## Minimum direct gaps of crystals that contain tungsten

The table below lists the minimum direct gaps of 8 crystals that contain tungsten, as calculated with HSE06@PBE in GPAW. Structural relaxation was carried out beforehand, with PBE+D3(BJ). The mean atomic mass is not a result of the calculations. It follows directly from the chemical formula.

| crystal | structure | mean atomic mass (u) | minimum direct gap (eV) |
|---|---|---|---|
| WMoS4 | C2/m | 68.0 | 2.071 |
| WMoS4 | Pmma | 68.0 | 1.921 |
| W2Mo2TeSe7 | P3m1 | 103.3 | 1.856 |
| W2Se3S | P3m1 | 106.1 | 1.848 |
| WMoSe3S | P3m1 | 91.5 | 1.811 |
| WMoSe3S | Cm | 91.5 | 1.786 |
| WTeSe | Pnma | 130.1 | 1.279 |
| W2TeSe3 | Pmn2_1 | 122.0 | 1.276 |

The minimum direct gap and the mean atomic mass tend to move in opposite directions: where the minimum direct gap is larger, the mean atomic mass is usually lower. W2Se3S and WMoSe3S (Cm) form an exception: with minimum direct gap values of 1.848 eV and 1.786 eV, the mean atomic mass of W2Se3S (106.1 u) is higher than that of WMoSe3S (Cm) (91.5 u). The largest minimum direct gap is found for WMoS4 (C2/m) and the smallest for W2TeSe3. Of the crystals in the table, 5 contain molybdenum. Their mean minimum direct gap is 1.889 eV, and that of the others 1.468 eV.